### Results for crystals that contain scandium: Young's modulus and transverse speed of sound

Below are the Young's modulus and transverse speed of sound of 14 crystals that contain scandium. They were calculated, not measured. The method was LDA, and the program was Quantum ESPRESSO 7.5.

```
crystal      structure  Young's modulus (GPa)  transverse speed of sound (km/s)
Sc3GaPb          Pm-3m                     98                              2.63
ScPb3S4          Pm-3m                     78                              2.04
Sc4Cu3Ag         Im-3m                    109                              2.62
Sc2AlInN4         P2/m                    342                              4.93
Sc2ZnCd        Heusler                    106                              2.63
ScPd3       Cu3Au type                    205                              2.76
ScPt3       Cu3Au type                    302                              2.59
Sc3AlPb          Pm-3m                     80                              2.54
Sc4CuAg3         Im-3m                     95                              2.32
ScPt         CsCl type                    124                              1.96
ScAlGa2N4         Cmmm                    396                              5.20
YSc2InN4          Pmm2                    322                              4.65
ScCd         CsCl type                     97                              2.40
ScPt2      cubic Laves                    258                              2.62
```

The table shows a tendency. A higher transverse speed of sound usually comes with a higher Young's modulus. Sc3AlPb and ScPt go against this tendency. Sc3AlPb has the higher transverse speed of sound, 2.54 km/s against 1.96 km/s. Yet its Young's modulus is lower, 80 GPa against 124 GPa. A similar transverse speed of sound does not imply a similar Young's modulus. Sc3GaPb has 2.63 km/s and ScPt3 has 2.59 km/s. The Young's moduli are 98 GPa and 302 GPa.